We calculated the band gaps of 21 crystals that contain thallium. The method was HSE06@PBE, and the program was GPAW 26.7.0. The atomic positions and cell shapes were taken from a prior PBEsol relaxation. The mean atomic mass is given for reference. It is obtained from the formula, not from the calculations.

```
crystal      structure  band gap (eV)  mean atomic mass (u)
TlPF6             R-3m          7.099                 43.67
Tl2SiF6          Fm-3m          6.032                 61.20
AlTlF4          P4/mmm          5.440                 51.23
Na2LiTlF6        Fm-3m          5.304                 37.13
Tl2SnF6          P-3m1          5.234                 71.27
CsTlF2          P4/mmm          4.173                 93.82
LaTa2TlO7       P4/mmm          3.807                 74.29
AlTlO2           Fd-3m          3.561                 65.84
Tl2TeO3           C2/m          3.083                 97.39
TlCl              Cmcm          2.903                119.91
RbTlAu2O4         Amm2          2.859                 93.47
NaTlI2          P4/mmm          2.479                120.29
Tl3Br2Cl         P-6m2          2.383                134.73
Tl3IBr2          P-6m2          2.177                149.97
NaTlO2            R-3m          1.774                 64.84
Cs2Tl2BrCl5       I4mm          1.264                 93.17
Tl3AsSeS2           Cm          1.252                118.74
Tl2SnSe3           P-1          1.140                127.40
Tl2SnPbI6       P4/mmm          0.866                149.61
RbTlPtI6         F-43m          0.833                138.48
GaTlTeSe          Ama2          0.732                120.17
```

Of all crystals listed, TlPF6 has the largest band gap (7.099 eV). GaTlTeSe has the smallest band gap (0.732 eV). Band gap and mean atomic mass tend to move in opposite directions. Where the band gap is larger, the mean atomic mass is usually lower. Compare CsTlF2 with NaTlO2. The band gap is 4.173 eV for CsTlF2 and 1.774 eV for NaTlO2. The mean atomic mass, however, is 93.82 u for CsTlF2 and 64.84 u for NaTlO2, so that of CsTlF2 is higher. Tl3IBr2 and GaTlTeSe likewise depart from the tendency. Of the two, Tl3IBr2 has the larger band gap (2.177 eV against 0.732 eV). Its mean atomic mass (149.97 u) is still higher than that of GaTlTeSe (120.17 u). Averaged over the 6 crystals that contain fluorine, the band gap is 5.547 eV. Averaged over the rest, it is 2.074 eV.